The values in this table come from PBEsol calculations in Quantum ESPRESSO and cover the ionisation energy, electron affinity and band gap of 16 films with (11-20) faces. The crystal structures come from a prior relaxation with PBE.

| crystal | crystal structure | film | ionisation energy (eV) | electron affinity (eV) | band gap (eV) |
|---|---|---|---|---|---|
| BaSrF4(11-20) | R-3m | 4.3 Å | 6.925 | 1.1 | 5.817 |
| BN(11-20) | wurtzite | 5.1 Å | 6.617 | 2.8 | 3.846 |
| CdHgS2(11-20) | R3m | 8.4 Å | 5.837 | 4.8 | 1.051 |
| ZnHg4S5(11-20) | R3m | 8.3 Å | 5.741 | 4.9 | 0.875 |
| CuAgCl2(11-20) | P3m1 | 7.9 Å | 5.521 | 4.2 | 1.322 |
| ZnCdTe2(11-20) | P3m1 | 9.0 Å | 5.434 | 3.8 | 1.668 |
| CdHgTeSe(11-20) | R3m | 9.1 Å | 5.346 | 4.4 | 0.909 |
| GaInAsP(11-20) | P3m1 | 8.3 Å | 5.290 | 4.0 | 1.336 |
| BeTe(11-20) | wurtzite | 16.0 Å | 5.245 | 3.1 | 2.113 |
| Al2Ga2InAs5(11-20) | R3m | 6.2 Å | 5.169 | 4.8 | 0.351 |
| AlGaAsN(11-20) | P3m1 | 7.2 Å | 5.063 | 4.6 | 0.461 |
| B2SbP(11-20) | P3m1 | 6.9 Å | 4.851 | 4.4 | 0.488 |
| GeTe(11-20) | R3m | 8.5 Å | 4.751 | 4.2 | 0.592 |
| Y2O3(11-20) | P-3m1 | 7.3 Å | 4.429 | 1.6 | 2.792 |
| Li2ZnCdP2(11-20) | R3m | 8.4 Å | 4.239 | 3.2 | 1.036 |
| Li3LaSeC(11-20) | P3m1 | 4.0 Å | 2.975 | 2.4 | 0.525 |

Where the band gap is larger, the electron affinity is mostly smaller. CuAgCl2(11-20) departs from this tendency: its band gap is larger than that of Li3LaSeC(11-20) (1.322 eV against 0.525 eV), yet its electron affinity is larger (4.2 eV against 2.4 eV). CdHgS2(11-20) and Li2ZnCdP2(11-20) have nearly the same band gap (1.051 eV and 1.036 eV) but clearly different values of the electron affinity (4.8 eV and 3.2 eV).